Computed elastic constant C11 and minimum optical phonon frequency of crystals of space group I-4

The elastic constant C11 and minimum optical phonon frequency shown in the table for 15 crystals of space group I-4 are not measured but computed, using MACE-MPA-0 as implemented in MACE.

```
crystal     C11 (GPa)  min. optical phonon at Γ (cm⁻¹)
ScHf2TaO8         373                            63.98
YHf2TaO8          326                            82.52
AlGa4N5           263                           176.87
LaHf2TaO8         253                            52.32
Zn2AlPN4          239                           153.01
HfSi5N8           179                            45.49
AlGa4P5           131                           104.28
Al5As4P           129                           117.34
Ga5SbP4           122                            88.30
AlGa4As5          105                            86.19
BAsO4             104                           183.53
Zn4BeSe5           95                            75.45
MgAg2SiO4          79                            21.73
AlGa4Sb5           78                            68.95
HfZnCu2Se4         75                            44.43
```

BAsO4 stands out with a minimum optical phonon frequency of 183.53 cm⁻¹, the highest in the table, while the minimum optical phonon frequency of MgAg2SiO4, at 21.73 cm⁻¹, is the lowest. For this set of crystals, the elastic constant C11 and the minimum optical phonon frequency vary largely independently of one another. A close similarity in elastic constant C11 does not guarantee one in minimum optical phonon frequency. AlGa4As5 (105 GPa) and BAsO4 (104 GPa) are a case in point, with a minimum optical phonon frequency of 86.19 cm⁻¹ and 183.53 cm⁻¹.